# Table of outward shift of the neighbours, defect formation energy and maximum shift of a host atom for gold vacancies

In this round I calculated outward shift of the neighbours, defect formation energy and maximum shift of a host atom for 13 gold vacancies using UPET with PET-OMAD-S, and I list the values here.

```
crystal     crystal structure                                                                  defect  mean outward shift of neighbours (Å)  defect formation energy (eV)  max. shift of a host atom (Å)
ScAuGe                 P6_3mc                                            Au vacancy, cell of 35 atoms                                 −0.17                          1.24                          0.237
Zr2Al3Au                 R-3m                                            Au vacancy, cell of 47 atoms                                 −0.07                          2.80                          0.078
CuAgAu3Sn3                 Pm                              Au vacancy (site 3 of 3), cell of 31 atoms                                 −0.23                          0.96                          0.675
ZnAu                CsCl type                                            Au vacancy, cell of 31 atoms                                 −0.09                          0.11                          0.090
Au3Pt              Cu3Au type                                            Au vacancy, cell of 31 atoms                                 −0.05                          0.99                          0.083
Hf2Au                  I4/mmm  Au vacancy, −0.75% biaxial strain in the (001) plane, cell of 26 atoms                                 −0.02                          0.74                          0.041
CuAu5Sn6                  R-3                              Au vacancy (site 3 of 3), cell of 23 atoms                                 −0.09                          0.73                          0.160
In3Au2Sn                  R3m                    Au vacancy (next to 7 In and 1 Sn), cell of 23 atoms                                 −0.15                          1.07                          0.225
Au2Bi             cubic Laves                                            Au vacancy, cell of 23 atoms                                 −0.10                          0.61                          0.115
AgAu7                   Fm-3m                   Au vacancy (next to 2 Ag and 10 Au), cell of 31 atoms                                 −0.05                          0.67                          0.076
LaAl3Au                  I4mm                                            Au vacancy, cell of 24 atoms                                 −0.16                          2.25                          0.174
Ti3Au                   Pm-3n                                            Au vacancy, cell of 31 atoms                                  0.00                          4.14                          0.012
Au5Sn                     R32                   Au vacancy (next to 10 Au and 2 Sn), cell of 23 atoms                                 −0.05                          0.37                          0.119
```

Among these results, the Au vacancy in CuAgAu3Sn3 has the smallest outward shift of the neighbours (−0.23 Å) and the Au vacancy in Ti3Au the largest outward shift of the neighbours (0.00 Å). As far as I can see, the outward shift of the neighbours tends to run against the maximum shift of a host atom: where the maximum shift of a host atom is larger, the outward shift of the neighbours is usually smaller. The trend fails for the Au vacancy in Au5Sn and the Au vacancy in Zr2Al3Au. The Au vacancy in Au5Sn leads in maximum shift of a host atom, 0.119 Å to 0.078 Å, and yet its outward shift of the neighbours of −0.05 Å is larger than the −0.07 Å of the Au vacancy in Zr2Al3Au.

I treat the defects as neutral, with energies for atoms exchanged with the pure elements.